Calculated minimum optical phonon frequency, minimum direct gap, refractive index and mean nearest-neighbour distance are given for 7 crystals that contain fluorine, using PBEsol as implemented in VASP 6.6.1.

| crystal | structure | min. optical phonon at Γ (cm⁻¹) | minimum direct gap (eV) | long-wavelength refractive index | mean nearest-neighbour distance (Å) |
|---|---|---|---|---|---|
| ZnHF | half-Heusler | 177 | 1.9 | 2.343 | 2.12 |
| LaSeF | P6_3/mmc | 81 | 1.6 | 2.560 | 2.66 |
| SrCdF4 | P4/nmm | 51 | 3.8 | 1.601 | 2.40 |
| GeF2 | P4_12_12 | 40 | 4.2 | 1.784 | 1.89 |
| NaNF6 | Fm-3m | −73 | 1.8 | 1.397 | 1.65 |
| Na3Cl2F | I4/mmm | −99 | 4.9 | 1.539 | 2.48 |
| KNa2TlF6 | Fm-3m | −132 | 3.7 | 1.427 | 2.40 |

A higher refractive index mostly goes with a higher minimum optical phonon frequency, though not in every case. For LaSeF and ZnHF, the trend is reversed: 2.560 against 2.343 in refractive index, but 81 cm⁻¹ against 177 cm⁻¹ in minimum optical phonon frequency, so the minimum optical phonon frequency of LaSeF is lower. Refractive indices range from 1.397 for NaNF6 to 2.560 for LaSeF.

Where the table lists a negative phonon frequency, the frequency is imaginary. This result implies that the crystal is not stable in the structure considered.